The table lists mean nearest-neighbour distance and surface energy for 11 films with (001) faces. All values were calculated with PBEsol in VASP.

| crystal | crystal structure | film | mean nearest-neighbour distance (Å) | surface energy (J/m²) |
|---|---|---|---|---|
| Mg4ZnO5(001) | Immm | 14.9 Å | 2.06 | 2.33 |
| Ti2MoSi6(001) | C222 | 6.5 Å | 2.55 | 2.18 |
| AuPt3(001) | C2/c | 9.1 Å | 2.75 | 1.59 |
| SnO2(001) | Pbcn | 13.1 Å | 2.03 | 1.58 |
| AlN(001) | rock salt | 8.1 Å | 2.01 | 1.55 |
| TiO2(001) | I4_1/amd | 11.9 Å | 1.93 | 1.18 |
| NaTaO3(001) | Pnma | 10.9 Å | 1.99 | 1.14 |
| AgP2(001) | P2_1/c | 14.2 Å | 2.26 | 1.10 |
| In2Ni3Sb2(001) | C2/m | 9.9 Å | 2.51 | 0.79 |
| Cd2P3I(001) | C2/c | 14.7 Å | 2.46 | 0.74 |
| NaTl(001) | Fd-3m | 11.2 Å | 3.25 | 0.41 |

Surface energy does not follow mean nearest-neighbour distance in any clear way here. At the top of the range in surface energy stands Mg4ZnO5(001) with 2.33 J/m². At the bottom stands NaTl(001) with 0.41 J/m². Ti2MoSi6(001) and In2Ni3Sb2(001) match closely in mean nearest-neighbour distance (2.55 Å, 2.51 Å) and still differ clearly in surface energy (2.18 J/m², 0.79 J/m²).